# Data: minimum direct gap and ionisation energy of films that contain germanium

7 films that contain germanium, minimum direct gap and ionisation energy. All values calculated with BLYP in VASP. The crystal structures were relaxed beforehand with PBEsol.

<table>
<tr><th>crystal</th><th>crystal structure</th><th>film</th><th>minimum direct gap (eV)</th><th>ionisation energy (eV)</th></tr>
<tr><td>ZrGeO4(001)</td><td>I4_1/a</td><td>5.3 Å</td><td>3.819</td><td>7.26</td></tr>
<tr><td>Ge3N4(0001)</td><td>–</td><td>8 Å, N at the surface</td><td>0.779</td><td>5.80</td></tr>
<tr><td>Ge15Sb2N18(0001)</td><td>–</td><td>8 Å, Sb at the surface</td><td>0.700</td><td>4.90</td></tr>
<tr><td>SiGeP2(010)</td><td>Cm</td><td>6.9 Å</td><td>0.574</td><td>4.72</td></tr>
<tr><td>GeTe(11-20)</td><td>R3m</td><td>12.5 Å</td><td>0.696</td><td>4.38</td></tr>
<tr><td>GeS(11-20)</td><td>R3m</td><td>5.6 Å</td><td>0.724</td><td>4.38</td></tr>
<tr><td>SnGeSiC(11-20)</td><td>R3m</td><td>7.5 Å</td><td>0.287</td><td>4.23</td></tr>
</table>

The table shows a tendency toward a higher ionisation energy in crystals with a larger minimum direct gap. The tendency does not hold for GeS(11-20) and SiGeP2(010). Although the minimum direct gap of GeS(11-20) (0.724 eV) is larger than that of SiGeP2(010) (0.574 eV), its ionisation energy (4.38 eV) is lower than that of SiGeP2(010) (4.72 eV). Of the crystals listed, ZrGeO4(001) has the largest minimum direct gap and SnGeSiC(11-20) the smallest.